### Crystals of space group Cmmm compared by band gap and effective electron mass

For 7 crystals of space group Cmmm, the band gap and effective electron mass were computed with PBEsol, using SIESTA. The results are given in the table. All structures used here were first relaxed with r2SCAN. The mean atomic mass in the table is not a result of the calculations. It follows directly from the formula.

```json
[
  {"crystal": "YSc2InN4", "mean atomic mass (u)": 43.7, "band gap (eV)": 0.688, "electron mass (mₑ)": 0.28},
  {"crystal": "Si3SnO8", "mean atomic mass (u)": 27.6, "band gap (eV)": 3.248, "electron mass (mₑ)": 0.37},
  {"crystal": "BaSrHf2O6", "mean atomic mass (u)": 67.8, "band gap (eV)": 3.509, "electron mass (mₑ)": 0.45},
  {"crystal": "WSO6", "mean atomic mass (u)": 39.0, "band gap (eV)": 0.932, "electron mass (mₑ)": 0.55},
  {"crystal": "ScNbO4", "mean atomic mass (u)": 33.6, "band gap (eV)": 1.996, "electron mass (mₑ)": 0.82},
  {"crystal": "YNbO4", "mean atomic mass (u)": 41.0, "band gap (eV)": 2.157, "electron mass (mₑ)": 0.82},
  {"crystal": "LaNbO4", "mean atomic mass (u)": 49.3, "band gap (eV)": 1.869, "electron mass (mₑ)": 0.72}
]
```

Looking at the band gap column, the largest value is 3.509 eV for BaSrHf2O6 and the smallest is 0.688 eV for YSc2InN4. The band gap and the effective electron mass do not appear to be related in any clear way for these crystals. Down the group, the band gap shows no steady trend: ScNbO4 1.996 eV, YNbO4 2.157 eV, LaNbO4 1.869 eV.

As a rule, the band gaps obtained with PBEsol come out smaller than those measured.